**Survey of mean nearest-neighbour distance and surface energy across films with (11-20) faces**

For 10 films with (11-20) faces, the mean nearest-neighbour distance and surface energy were calculated with MACE-MPA-0 using MACE 0.3.16, and the results are collected in the table below.

```
crystal	crystal structure	film	mean nearest-neighbour distance (Å)	surface energy (J/m²)
Bi(11-20)	R-3m	11.4 Å	3.0360	0.322
InAg2(11-20)	R-3m	7.8 Å	2.8513	0.514
EuAl2GaAs(11-20)	P3m1	6.3 Å	2.6587	0.658
BaCaGa4P4(11-20)	P-3m1	7.9 Å	2.4810	0.649
Co2Cu(11-20)	CdI2 type	3.7 Å	2.3910	2.235
Al2AsP(11-20)	P3m1	6.0 Å	2.3590	0.658
Fe5Ni(11-20)	R-3m	3.9 Å	2.3479	1.215
Y2ScAlO6(11-20)	P-6m2	7.0 Å	1.9767	0.929
MgZnO2(11-20)	R3m	4.9 Å	1.9152	1.177
ScAlO3(11-20)	R3c	7.5 Å	1.8894	1.408
```

On balance, a higher surface energy goes with a smaller mean nearest-neighbour distance in this set. An exception is Co2Cu(11-20) compared with Y2ScAlO6(11-20): although the surface energy of Co2Cu(11-20) is higher (2.235 J/m² against 0.929 J/m²), its mean nearest-neighbour distance is larger (2.3910 Å against 1.9767 Å). At 3.0360 Å, the mean nearest-neighbour distance of Bi(11-20) exceeds that of every other entry, and at 1.8894 Å, the mean nearest-neighbour distance of ScAlO3(11-20) is below all the rest.